Density and volume per atom in crystals of space group Fmmm

The table lists the calculated density and volume per atom of 10 crystals of space group Fmmm, obtained with LDA in Quantum ESPRESSO 7.5. Mean atomic mass is fixed by the formula and needs no calculation.

```
crystal      density (g/cm³)  volume per atom (Å³)  mean atomic mass (u)
Y2Sc4AlInN8              5.5                  11.5                 38.22
TaW2                    19.1                  15.9                182.88
WMo2                    13.7                  15.2                125.25
LaCu2Si2                 6.6                  16.2                 64.43
In2TeS                   6.1                  26.6                 97.32
ReW2                    20.3                  15.1                184.63
TaMo2                   13.2                  15.7                124.28
WMo4                    12.4                  15.2                113.53
C                        2.3                   8.6                 12.01
CaCu2Si2                 4.9                  15.2                 44.67
```

A higher density tends to go with a higher mean atomic mass. Y2Sc4AlInN8 departs from this: its density is higher than that of CaCu2Si2 (5.5 g/cm³ against 4.9 g/cm³), yet its mean atomic mass is lower (38.22 u against 44.67 u). That CaCu2Si2 is less dense than Y2Sc4AlInN8 while having heavier atoms follows from its volume per atom, 15.2 Å³ against 11.5 Å³. The highest density, 20.3 g/cm³, belongs to ReW2, the lowest, 2.3 g/cm³, to C. The mean density is 16.4 g/cm³ for the 4 crystals that contain tungsten and 6.4 g/cm³ for the remainder.